## Crystals with the zinc-blende structure and their lattice parameter a and minimum direct gap

Below you'll find 12 crystals with the zinc-blende structure with their lattice parameter a and minimum direct gap. These are calculated values. The method was r2SCAN, run in GPAW. The mean atomic mass is not a result of the calculations. It follows from the formula.

| crystal | a (Å) | mean atomic mass (u) | minimum direct gap (eV) |
|---|---|---|---|
| BeO | 3.8213 | 12.5 | 8.302 |
| GaN | 4.5399 | 41.9 | 2.140 |
| GaP | 5.4793 | 50.3 | 2.279 |
| ZrC | 5.0785 | 51.6 | 0.749 |
| RbF | 6.1849 | 52.2 | 5.687 |
| TiGe | 5.8177 | 60.2 | 0.457 |
| GaAs | 5.6794 | 72.3 | 0.959 |
| InP | 5.8991 | 72.9 | 1.030 |
| AgBr | 6.2619 | 93.9 | 1.507 |
| CuI | 6.0538 | 95.2 | 1.617 |
| AgI | 6.5993 | 117.4 | 1.803 |
| HfGe | 6.0752 | 125.6 | 0.425 |

AgI has the largest lattice parameter a in the table, at 6.5993 Å. BeO has the smallest, at 3.8213 Å. Crystals with a higher mean atomic mass mostly have a larger lattice parameter a as well. It is a tendency, not a strict rule. Compare InP with RbF. InP has the higher mean atomic mass of the two, 72.9 u against 52.2 u. Its lattice parameter a is still smaller, 5.8991 Å against 6.1849 Å.